Crystals of space group P-3m1: calculated formation energy, volume per atom and net spin moment per atom

Listed below are 16 crystals of space group P-3m1, each with its formation energy, volume per atom and net spin moment per atom as calculated with PBE in VASP 6.6.1.

| crystal | formation energy (eV/atom) | volume per atom (Å³) | net moment per atom (μB) |
|---|---|---|---|
| MnMoP2 | -0.58 | 13.56 | 0.40 |
| MnCrP2 | -0.51 | 12.41 | 0.34 |
| Al2FeCo3 | -0.43 | 11.55 | 0.83 |
| SrNi6B4 | -0.28 | 12.22 | 0.00 |
| HfTi4MnNi6 | -0.28 | 13.68 | 0.01 |
| HfTaFe4 | -0.26 | 13.58 | 0.92 |
| CrBe4Mo | -0.24 | 9.72 | 0.00 |
| ScTaFe4 | -0.23 | 13.60 | 0.98 |
| TiNbMn4 | -0.19 | 12.93 | 0.00 |
| Ti3Nb2Mn7 | -0.18 | 13.47 | 0.00 |
| Ti5Mn2Co21 | -0.14 | 11.31 | 0.61 |
| Fe3Se2S | -0.11 | 14.95 | 0.94 |
| TaCo4W | -0.11 | 12.32 | 0.00 |
| Fe2Ni3 | 0.02 | 11.25 | 1.42 |
| ZrCr4Mo | 0.06 | 14.12 | 0.00 |
| ScMnCr4 | 0.19 | 13.54 | 0.00 |

No clear connection between the net spin moment per atom and the formation energy appears in these data. The 5 crystals that contain iron have a mean net spin moment per atom of 1.02 μB, the others one of 0.12 μB.